Calculated formation energy, band gap and volume per atom of crystals that contain oxygen

The table below lists the formation energy, band gap and volume per atom of 8 crystals that contain oxygen, calculated with r2SCAN in VASP 6.6.1. The column for mean atomic mass follows from each formula and is not an output of the calculations.

```
crystal,structure,formation energy (eV/atom),band gap (eV),mean atomic mass (u),volume per atom (Å³)
MgHg3O4,Pm,-0.88,0.0,86,16.100
Li2O,antifluorite,-2.04,5.7,10,7.931
La2GePbO6,P4/mmm,-2.10,0.0,65,14.401
V2WMoO10,P-4,-2.38,0.8,39,13.323
K2TaNbO6,Pmm2,-2.89,2.2,45,12.847
Ti2NbVO8,Cm,-3.10,0.5,31,12.360
BaSrTi2O6,Imm2,-3.47,2.4,42,12.473
Lu2Y2SO5,C2,-3.53,4.2,64,15.797
```

Of all entries, MgHg3O4 has the largest volume per atom at 16.100 Å³, while Li2O has the smallest at 7.931 Å³. As a general tendency, a larger volume per atom goes with a higher mean atomic mass in this table. One exception: V2WMoO10 has the larger volume per atom (13.323 Å³ against 12.847 Å³ for K2TaNbO6), yet its mean atomic mass (39 u) is lower than that of K2TaNbO6 (45 u).